This table contains 8 crystals that contain magnesium. For each, the maximum zone-centre phonon frequency without LO shift, band gap and volume per atom were calculated with PBEsol in VASP 6.6.1.

| crystal | structure | max. phonon at Γ, no LO shift (cm⁻¹) | band gap (eV) | volume per atom (Å³) |
|---|---|---|---|---|
| LiMgPdSb | F-43m | 327.91 | 0.0 | 16.9 |
| MgBe2As2 | P-3m1 | 481.15 | 0.3 | 15.7 |
| MgPdSb | half-Heusler | 226.46 | 0.0 | 20.5 |
| MgMo | CsCl type | 313.26 | 0.0 | 16.5 |
| Mg2GeSnO6 | C2/m | 689.34 | 2.3 | 10.0 |
| Mg5Te3Se2 | I-4m2 | 298.17 | 2.0 | 30.3 |
| MgCdS2 | R-3m | 280.76 | 1.3 | 18.6 |
| MgHg3 | Cu3Au type | 145.45 | 0.0 | 21.6 |

Across the table, the volume per atom mostly decreases as the maximum zone-centre phonon frequency without LO shift increases. The tendency does not hold for Mg5Te3Se2 compared with MgPdSb. Although the maximum zone-centre phonon frequency without LO shift of Mg5Te3Se2 is higher, at 298.17 cm⁻¹ against 226.46 cm⁻¹, its volume per atom of 30.3 Å³ is larger than the 20.5 Å³ of MgPdSb. The volume per atom ranges from 10.0 Å³ for Mg2GeSnO6 to 30.3 Å³ for Mg5Te3Se2.